For 11 crystals that contain gallium, the table reports the mean nearest-neighbour distance and formation energy, computed at the PBEsol level in the unnamed code. The mean atomic mass is not a calculated result. It follows directly from the chemical formula.

```
crystal            mean nearest-neighbour distance (Å)  formation energy (eV/atom)  mean atomic mass (u)
GaIn3Te4 (P-1)                                    3.01                       -0.27                 115.6
GaIn2Sb3 (Imm2)                                   2.71                       -0.08                 110.8
Ga2InAuSb4 (Pmm2)                                 2.67                       -0.01                 117.3
Ga2Ni9Ge (P-3m1)                                  2.49                       -0.32                  61.7
GaAlAs2 (Cm)                                      2.45                       -0.37                  61.6
AlGaInP3 (P1)                                     2.38                       -0.38                  50.7
Ga4InAs4N (R3m)                                   2.31                       -0.21                  70.7
Y3Ga3In2N8 (Cm)                                   2.19                       -0.62                  51.1
ScGaN2 (Fd-3m)                                    2.16                       -1.07                  35.7
Ga3AsN2 (Cmc2_1)                                  2.05                       -0.34                  52.0
CsSrGa4H4 (P2/m)                                  1.87                       -0.28                  50.3
```

Of the crystals listed, GaIn3Te4 has the largest mean nearest-neighbour distance (3.01 Å) and CsSrGa4H4 the smallest (1.87 Å). The mean atomic mass and the mean nearest-neighbour distance broadly increase together: where the mean atomic mass is higher, the mean nearest-neighbour distance is usually larger. Ga4InAs4N and GaAlAs2 run against the tendency: with a mean atomic mass of 70.7 u against 61.6 u, Ga4InAs4N has the higher mean atomic mass, whereas its mean nearest-neighbour distance, 2.31 Å against 2.45 Å, is smaller. AlGaInP3 and CsSrGa4H4 have nearly the same mean atomic mass (50.7 u and 50.3 u) but clearly different values of the mean nearest-neighbour distance (2.38 Å and 1.87 Å).